### Summary of ionisation energy, electron affinity and surface energy across films with (11-20) faces that contain phosphorus

This table holds ionisation energy, electron affinity and surface energy of 14 films with (11-20) faces that contain phosphorus, each computed with PBEsol using Quantum ESPRESSO.

```
crystal             crystal structure   film  ionisation energy (eV)  electron affinity (eV)  surface energy (J/m²)
In3As2P(11-20)                   P3m1  6.4 Å                   5.011                     4.6                   0.62
In3Sb2P(11-20)                   P3m1  4.5 Å                   5.010                     3.7                   0.38
B2PN(11-20)                      P3m1  4.3 Å                   5.389                     5.3                   0.69
AlGa2P3(11-20)                   P3m1  5.8 Å                   5.516                     5.2                   0.98
Al4SbAs2P(11-20)                  R3m  8.1 Å                   5.194                     4.3                   0.70
In2SbP(11-20)                     R3m  4.4 Å                   5.089                     3.6                   0.40
Al3GaInP5(11-20)                  R3m  5.9 Å                   5.564                     5.1                   0.93
CdGeP2(11-20)                     R3m  8.0 Å                   5.126                     4.7                   0.42
GaIn2P3(11-20)                   P3m1  6.1 Å                   5.293                     4.8                   0.74
GaIn4As4P(11-20)                  R3m  8.4 Å                   5.005                     4.0                   0.55
AlGa3AsP3(11-20)                  R3m  9.7 Å                   5.302                     4.5                   0.85
Ga2In3As2P3(11-20)                R3m  8.2 Å                   5.168                     4.0                   0.61
Ga2AsP(11-20)                    P3m1  5.9 Å                   5.463                     4.6                   0.72
YZnPO(11-20)                     R-3m  5.8 Å                   4.318                     3.1                   1.10
```

The ionisation energy and the electron affinity tend to rise together, with some exceptions. AlGa3AsP3(11-20) and CdGeP2(11-20) run against this: AlGa3AsP3(11-20) has the higher ionisation energy (5.302 eV against 5.126 eV), yet its electron affinity is smaller, 4.5 eV against 4.7 eV. In2SbP(11-20) and CdGeP2(11-20) have nearly the same ionisation energy (5.089 eV and 5.126 eV), but their electron affinity differs clearly: 3.6 eV against 4.7 eV.